Values of Fermi velocity and mean nearest-neighbour distance were calculated for 13 crystals of the CsCl type using revPBE in GPAW and are tabulated here.

```
crystal	mean Fermi velocity (×10⁵ m/s)	mean nearest-neighbour distance (Å)
InPd	9.40	2.88
InSb	11.29	3.31
FeCo	3.71	2.49
VFe	3.03	2.52
AlPd	9.81	2.68
TiFe	4.07	2.57
NbCu	3.88	2.72
TiCo	3.55	2.60
GaCo	2.45	2.52
TiPd	3.45	2.77
AlRu	5.32	2.62
InRh	3.90	2.82
AlCo	2.74	2.49
```

Ranked by Fermi velocity, the crystals largely follow the same ranking in mean nearest-neighbour distance, but the match is not exact. TiFe is an exception to this: its Fermi velocity is higher than that of TiPd (4.07 ×10⁵ m/s against 3.45 ×10⁵ m/s), yet its mean nearest-neighbour distance is smaller (2.57 Å against 2.77 Å).